Computed elastic constant C11 and minimum optical phonon frequency: crystals of space group P3m1

Listed below are 9 crystals of space group P3m1 together with their elastic constant C11 and minimum optical phonon frequency. All values were calculated with MACE-MPA-0 using MACE.

```
crystal,C11 (GPa),min. optical phonon at Γ (cm⁻¹)
AlCoCu,213.82,108
Fe2NiCu,211.96,70
CoNiPd2,262.90,65
AuPdSnBi,97.23,64
LaLuY2O6,208.65,62
Pt7SiGe,199.61,44
Al3In3AsP5,124.05,39
Zn3SiS,104.68,34
Hg2TeSe,57.78,25
```

A tendency can be seen for the minimum optical phonon frequency to be higher in crystals whose elastic constant C11 is higher. This does not hold for every pair. Pt7SiGe has a higher elastic constant C11 than AuPdSnBi (199.61 GPa against 97.23 GPa), but a lower minimum optical phonon frequency (44 cm⁻¹ against 64 cm⁻¹). Although the elastic constant C11 is nearly the same for AlCoCu (213.82 GPa) and Fe2NiCu (211.96 GPa), their minimum optical phonon frequency is not: 108 cm⁻¹ for AlCoCu, 70 cm⁻¹ for Fe2NiCu.